**Ionisation energy, electron affinity and band gap in films with (110) faces that contain oxygen**

The table lists the ionisation energy, electron affinity and band gap of 12 films with (110) faces that contain oxygen, calculated with HSE06@PBE in GPAW. Structural relaxation preceded these calculations and was performed with PBEsol.

| crystal | crystal structure | film | ionisation energy (eV) | electron affinity (eV) | band gap (eV) |
|---|---|---|---|---|---|
| Na2ZnGeO4(110) | C222_1 | 10.9 Å | 6.84 | 2.452 | 4.39 |
| TaBO4(110) | I4_1/amd | 8.8 Å | 9.23 | 3.906 | 5.33 |
| ZnO(110) | zinc blende | 6.4 Å | 7.51 | 4.503 | 3.01 |
| SiO2(110) | rutile | 11.8 Å | 9.34 | 3.401 | 5.94 |
| GeSnO4(110) | I4_1md | 6.9 Å | 9.26 | 5.954 | 3.31 |
| CaSO4(110) | F-43m | 9.0 Å | 8.01 | 2.222 | 5.79 |
| BaO(110) | rock salt | 7.8 Å | 3.84 | 0.963 | 2.88 |
| Mg5Zn2O7(110) | – | 10 Å, Zn at the surface | 7.15 | 4.246 | 2.90 |
| Mg2Cd3O5(110) | – | 9 Å, Mg at the surface | 6.52 | 4.384 | 2.14 |
| Zn2GeO4(110) | I-42d | 12.6 Å | 8.99 | 5.165 | 3.82 |
| Sn3Se3S2O(110) | – | 8 Å, O at the surface | 6.39 | 5.014 | 1.37 |
| Sr2InPO6(110) | Fm-3m | 5.4 Å | 5.79 | 2.302 | 3.49 |

A higher ionisation energy tends to accompany a larger band gap, though not in every case. Contrary to this tendency, the band gap of GeSnO4(110) (3.31 eV) is smaller than that of Na2ZnGeO4(110) (4.39 eV), even though the ionisation energy of GeSnO4(110) (9.26 eV) is higher than that of Na2ZnGeO4(110) (6.84 eV).

SiO2(110) and GeSnO4(110) have nearly the same ionisation energy (9.34 eV and 9.26 eV) but clearly different values of band gap (5.94 eV and 3.31 eV). The band gap is largest for SiO2(110), at 5.94 eV, and smallest for Sn3Se3S2O(110), at 1.37 eV.